Volume per atom and density across crystals that contain bismuth

For 7 crystals that contain bismuth I calculated the volume per atom and density with r2SCAN, using the unnamed plane-wave code, and collected the results in the table below. The mean atomic mass column needs no calculation at all, since the formula fixes it.

| crystal | mean atomic mass (u) | volume per atom (Å³) | density (g/cm³) |
|---|---|---|---|
| Li2NbBiO6 (P4/m) | 41 | 12.028 | 5.68 |
| Bi5Sb3 (R3m) | 176 | 34.967 | 8.37 |
| GaGeBiSe4 (I-4m2) | 95 | 24.836 | 6.37 |
| Pt2Bi3Sb (R-3) | 190 | 25.101 | 12.56 |
| YScPt2Bi2 (P-4m2) | 157 | 23.950 | 10.89 |
| Li3Bi (I4/mmm) | 57 | 18.811 | 5.07 |
| ZnAlCuBi2 (Pmmm) | 115 | 23.172 | 8.22 |

On the whole, mean atomic mass and volume per atom rise together here. Where the mean atomic mass is higher, the volume per atom is usually larger as well. For Pt2Bi3Sb and Bi5Sb3, the mean atomic mass is 190 u and 176 u, and the volume per atom is 25.101 Å³ and 34.967 Å³. Here the crystal with the higher mean atomic mass has the smaller volume per atom, against the tendency.